**Crystals of three elements: effective electron mass and band gap**

The table below lists the effective electron mass and band gap of 11 crystals of three elements. All values were calculated with PBEsol+D3(BJ) in SIESTA.

```json
[
  {"crystal": "ZnCd4Se5 (I-4m2)", "electron mass (mₑ)": 0.068, "band gap (eV)": 0.8},
  {"crystal": "Al2InN3 (Cm)", "electron mass (mₑ)": 0.229, "band gap (eV)": 1.8},
  {"crystal": "Mg4ZnO5 (Immm)", "electron mass (mₑ)": 0.324, "band gap (eV)": 3.4},
  {"crystal": "In2SeS (P-3m1)", "electron mass (mₑ)": 0.087, "band gap (eV)": 0.6},
  {"crystal": "Ga2InN3 (Cm)", "electron mass (mₑ)": 0.106, "band gap (eV)": 0.9},
  {"crystal": "CdCO3 (R-3c)", "electron mass (mₑ)": 0.588, "band gap (eV)": 2.9},
  {"crystal": "CdH2O2 (P-3m1)", "electron mass (mₑ)": 0.296, "band gap (eV)": 1.5},
  {"crystal": "In7As3P4 (Cm)", "electron mass (mₑ)": 0.030, "band gap (eV)": 0.4},
  {"crystal": "Al3InO6 (R3)", "electron mass (mₑ)": 0.367, "band gap (eV)": 3.6},
  {"crystal": "RbCdF3 (cubic perovskite)", "electron mass (mₑ)": 0.421, "band gap (eV)": 3.1},
  {"crystal": "Mg2BrCl3 (P-6m2)", "electron mass (mₑ)": 0.353, "band gap (eV)": 2.7}
]
```

Looking down the table, you will see that a larger effective electron mass mostly comes with a larger band gap, although not in every case. Mg4ZnO5 runs against this trend. Its band gap is larger than that of CdCO3 (3.4 eV against 2.9 eV), yet its effective electron mass is smaller (0.324 mₑ against 0.588 mₑ).

As a rule, measured band gaps are larger than those obtained with PBEsol+D3(BJ).